### Calculated volume per atom and density for crystals that contain oxygen

For 14 crystals that contain oxygen the table gives volume per atom and density. The numbers were calculated with PBE, run in VASP 6.6.1. No calculation is needed for the mean atomic mass, since the formula fixes it.

```
crystal           volume per atom (Å³)  mean atomic mass (u)  density (g/cm³)
InBi3O (I4mm)                     28.4                151.55             8.86
InCd4O (P6/mmm)                   22.4                 96.74             7.19
NaTa3O3 (P3m1)                    12.6                 87.69            11.59
GeSb3O2 (P-6m2)                   19.1                 78.32             6.79
Sn3O2 (R-3c)                      19.3                 77.63             6.69
RuWO4 (Cm)                        11.2                 58.15             8.64
La2NbO5 (I4/m)                    15.8                 56.34             5.94
TaNb2O5 (Cm)                      11.9                 55.84             7.79
CdO2 (fluorite)                   13.0                 48.14             6.16
Nb2SiO3 (P6/mmm)                  12.0                 43.65             6.04
Ti2NO (P4/mmm)                     9.7                 31.43             5.38
Si4O (I-43m)                      15.4                 25.67             2.76
AlO6 (R-3m)                       12.2                 17.57             2.39
Li3O (Fdd2)                       12.4                  9.20             1.23
```

Crystals with a higher mean atomic mass tend to have a higher density as well, though not in every case. Sn3O2 breaks this: its mean atomic mass is higher than that of TaNb2O5, 77.63 u against 55.84 u, yet its density is lower, 6.69 g/cm³ against 7.79 g/cm³. Why is Sn3O2 less dense than TaNb2O5 when its atoms are heavier? Density is mean atomic mass over volume per atom. The volume per atom of Sn3O2 is 19.3 Å³, against 11.9 Å³ for TaNb2O5, and that more than cancels the extra mass. The same thing happens with InCd4O and RuWO4. InCd4O has the higher mean atomic mass of the two, 96.74 u compared with 58.15 u, and still its density of 7.19 g/cm³ is lower than that of RuWO4, which is 8.64 g/cm³. InCd4O is less dense than RuWO4 despite its heavier atoms because they take up more room, 22.4 Å³ per atom against 11.2 Å³. Density is mean atomic mass divided by volume per atom, so the larger volume explains it. NaTa3O3 has the highest density in the table, 11.59 g/cm³, while Li3O has the lowest, 1.23 g/cm³.